Comparing Drude plasma energy, product of resistivity and mean free path and mean nearest-neighbour distance among crystals that contain niobium

We begin with a table of 18 crystals that contain niobium. It shows the Drude plasma energy, product of resistivity and mean free path and mean nearest-neighbour distance of each crystal, calculated in the unnamed plane-wave code with PBEsol.

```
crystal	structure	Drude plasma energy (eV)	resistivity × mean free path (×10⁻¹⁶ Ω m²)	mean nearest-neighbour distance (Å)
Nb2Mo	P-3m1	8.18	5.62	2.764
NbMo2	P-3m1	8.17	6.81	2.735
Ta2NbC3	P-3m1	7.54	7.43	2.215
NbWMo2	Cmmm	7.30	8.37	2.712
NbCo2Mo	Cmmm	6.71	5.67	2.624
TiNbCN	R3m	6.53	8.37	2.146
Ti2NbCN2	I4/mmm	6.48	8.25	2.112
NbRu2	I4/mmm	5.92	8.28	2.616
TiNbRuMo	F-43m	5.76	7.40	2.705
Nb2CuRu	I4/mmm	5.76	7.69	2.744
TiNbMo	I4mm	5.50	6.62	2.711
NbAlCoRh	P4mm	5.35	8.74	2.531
TaNb2MoC2	P3m1	3.96	15.66	2.152
NbGaN2	P3m1	3.67	15.46	1.982
NbN	NiAs type	3.49	20.57	2.194
Ta2NbN3	P-6	3.25	33.19	2.073
NbN	P-62m	3.14	30.67	2.075
HfNbN	P3m1	2.61	30.71	2.198
```

The mean nearest-neighbour distance ranges from 1.982 Å for NbGaN2 to 2.764 Å for Nb2Mo. Broadly speaking, the mean nearest-neighbour distance decreases as the product of resistivity and mean free path increases in this set, so that a larger product of resistivity and mean free path generally means a smaller mean nearest-neighbour distance.

The trend does not hold for Nb2CuRu and NbCo2Mo. Although the product of resistivity and mean free path of Nb2CuRu is larger (7.69 ×10⁻¹⁶ Ω m² compared with 5.67 ×10⁻¹⁶ Ω m²), its mean nearest-neighbour distance of 2.744 Å is larger than the 2.624 Å of NbCo2Mo. NbWMo2 and Ta2NbC3 likewise do not follow the pattern. Of the two, NbWMo2 has the larger product of resistivity and mean free path (8.37 ×10⁻¹⁶ Ω m², compared with 7.43 ×10⁻¹⁶ Ω m² for Ta2NbC3). Its mean nearest-neighbour distance, however, is larger, with 2.712 Å for NbWMo2 and 2.215 Å for Ta2NbC3. The crystals TiNbCN and NbRu2 agree closely in product of resistivity and mean free path (8.37 ×10⁻¹⁶ Ω m² against 8.28 ×10⁻¹⁶ Ω m²) but differ markedly in mean nearest-neighbour distance (2.146 Å against 2.616 Å).